Here we summarize PET-OMAD-S calculations in UPET of the distance to the site's neighbours, change in volume per atom and substitution energy for 7 niobium-doped crystals.

| crystal | crystal structure | defect | mean distance to neighbours (Å) | change in volume (%) | substitution energy (eV) |
|---|---|---|---|---|---|
| TiO2 | P4_2/mnm | Nb-doped, cell of 24 atoms | 1.98 | 1.817 | 1.3 |
| TiW2 | CdI2 type | Nb-doped, cell of 27 atoms | 2.74 | 0.413 | 0.2 |
| WTeO6 | R-3 | Nb-doped, +1% biaxial strain in the (0001) plane, cell of 32 atoms | 1.96 | 0.740 | -0.3 |
| Pt2W | Immm | Nb-doped, cell of 27 atoms | 2.78 | 0.428 | -1.2 |
| V5SiB2 | I4/mcm | Nb-doped, cell of 32 atoms | 2.31 | 1.468 | 0.3 |
| HfPt3 | P6_3/mmc | Nb-doped, cell of 32 atoms | 2.80 | -0.280 | 2.1 |
| HfTi3Be4Si4 | P2/m | Nb-doped, cell of 24 atoms | 2.67 | 0.458 | 0.2 |

In this table, Nb-doped TiO2 has the largest change in volume per atom, at 1.817 %, and Nb-doped HfPt3 the smallest, at -0.280 %. The distance to the site's neighbours and the change in volume per atom tend to move in opposite directions, so a larger distance to the site's neighbours usually comes with a smaller change in volume per atom. The trend does not hold for Nb-doped TiO2 and Nb-doped WTeO6. With 1.98 Å against 1.96 Å, Nb-doped TiO2 has the larger distance to the site's neighbours, and still its change in volume per atom, at 1.817 %, is larger than that of Nb-doped WTeO6, at 0.740 %. A similar distance to the site's neighbours does not mean a similar change in volume per atom. For Nb-doped TiO2 and Nb-doped WTeO6 the distance to the site's neighbours is 1.98 Å and 1.96 Å, but the change in volume per atom is 1.817 % and 0.740 %.

The defect energies are for neutral defects, with atoms exchanged with the pure elements.